Here are the distance to the site's neighbours and density of states near the Fermi level I got for 9 point defects in crystals that contain oxygen. All values were calculated in VASP 6.6.1 with r2SCAN.

| crystal | crystal structure | defect | mean distance to neighbours (Å) | DOS within 0.4 eV of the Fermi level (states/eV per atom) |
|---|---|---|---|---|
| CdO | rock salt | In-doped, cell of 32 atoms | 2.238 | 0.035 |
| BaTaO3 | R-3m | 25% La, −2% biaxial strain in the (111) plane | 2.272 | 0.272 |
| Ag5Pb2O6 | P-31m | Bi-doped, cell of 26 atoms | 2.332 | 0.065 |
| RuO2 | rutile | 12.5% Bi | 2.154 | 0.574 |
| Ba2LiOsO6 | Fm-3m | 4.17% S | 2.265 | 0.507 |
| SnO | – | 25% F, sheet | 2.369 | 0.372 |
| CaRhO3 | Cmcm | 16.7% N | 1.818 | 0.217 |
| Ba2TaSnO6 | P4/mmm | 25% K | 2.936 | 0.081 |
| Zr3O | R-3c | Se-doped, cell of 32 atoms | 2.537 | 0.586 |

The density of states near the Fermi level did not follow the distance to the site's neighbours in any clear way here. Of all the crystals in the table, Ba2TaSnO6 with 25% K came out with the largest distance to the site's neighbours, 2.936 Å, while CaRhO3 with 16.7% N came out with the smallest distance to the site's neighbours, 1.818 Å. With almost equal distance to the site's neighbours, 2.238 Å for In-doped CdO and 2.272 Å for BaTaO3 with 25% La, the two still differed clearly in density of states near the Fermi level, 0.035 states/eV per atom against 0.272 states/eV per atom.